For 18 crystals that contain oxygen, the formation energy and band gap were calculated with r2SCAN using GPAW 26.7.0, and the results are collected in the table. The mean atomic mass in the table was not a result of the calculations but followed from the formula of each crystal.

| crystal | mean atomic mass (u) | formation energy (eV/atom) | band gap (eV) |
|---|---|---|---|
| KClO3 (P2_1/m) | 24.5 | -0.77 | 6.0 |
| BaWO4 (I4_1/amd) | 64.2 | -2.83 | 4.9 |
| ZrHfO4 (P4/mmm) | 55.6 | -3.72 | 3.9 |
| Sr2SO5 (C2/m) | 35.9 | -2.46 | 3.5 |
| ScNbPb2O6 (Amm2) | 64.8 | -2.53 | 3.1 |
| Zr2HfSiO8 (Immm) | 43.1 | -3.37 | 3.1 |
| BaTeO3 (P2_1/m) | 62.6 | -2.13 | 3.1 |
| GeSnO4 (P2) | 42.6 | -1.58 | 2.7 |
| K2WOF4 (Cmcm) | 44.3 | -2.51 | 1.1 |
| ZnSn2O3 (Cmm2) | 58.5 | -1.29 | 1.0 |
| W3MoO12 (Pmmm) | 52.5 | -2.19 | 0.7 |
| W3MoO12 (P4/mmm) | 52.5 | -2.20 | 0.5 |
| MgCd3O4 (Pm-3m) | 53.2 | -1.58 | 0.4 |
| LaYTi2O6 (P4/mmm) | 42.0 | -3.35 | 0.0 |
| Ba3NbSn2O9 (P-3m1) | 59.1 | -2.63 | 0.0 |
| Cu3Sn4O12 (Im-3) | 45.1 | -1.35 | 0.0 |
| TaNbO4 (P2_1/c) | 56.3 | -2.79 | 0.0 |
| In2CuGeO6 (P-6m2) | 46.2 | -1.43 | 0.0 |

The formation energy did not follow the band gap in any clear way across these crystals.